### Calculated density and lattice parameter a of crystals with the spinel structure that contain oxygen

The following table summarizes the density and lattice parameter a of 13 crystals with the spinel structure that contain oxygen, as calculated with LAMMPS 22 Jul 2025 at the rigid-ion Morse level. No calculation is involved in the mean atomic mass, which is fixed by the formula of each compound.

```
crystal  density (g/cm³)  a (Å)  mean atomic mass (u)
Mg2SiO4            3.448   8.15                  20.1
MgAl2O4            3.594   8.07                  20.3
Mg2TiO4            3.521   8.46                  22.9
Mg2GeO4            4.238   8.34                  26.5
MgCr2O4            4.322   8.39                  27.5
Co2SiO4            5.138   8.16                  30.0
Sc2ZnO4            4.392   8.72                  31.3
TiMn2O4            4.473   8.70                  31.7
Cr2CoO4            5.113   8.39                  32.4
TiNi2O4            5.148   8.39                  32.7
Mg2SnO4            4.731   8.66                  33.0
GeNi2O4            5.946   8.28                  36.3
Zn2SnO4            6.617   8.57                  44.8
```

- The highest density in the table is found for Zn2SnO4 (6.617 g/cm³), and the lowest for Mg2SiO4 (3.448 g/cm³).
- In most cases, the density is higher where the mean atomic mass is higher.
- Contrary to this tendency, TiMn2O4 has a higher mean atomic mass than Co2SiO4 (31.7 u against 30.0 u), while its density is lower (4.473 g/cm³ against 5.138 g/cm³).
- The lower density of TiMn2O4 compared with Co2SiO4 arises entirely from the larger volume per atom of TiMn2O4, 11.76 Å³ against 9.69 Å³. The heavier atoms of TiMn2O4 are outweighed by this difference in volume, as the density equals the mean atomic mass over the volume per atom.
- For Mg2SiO4 3.448 g/cm³, Mg2GeO4 4.238 g/cm³, Mg2SnO4 4.731 g/cm³, where one element is replaced by the next heavier member of its group, the density becomes larger at each step.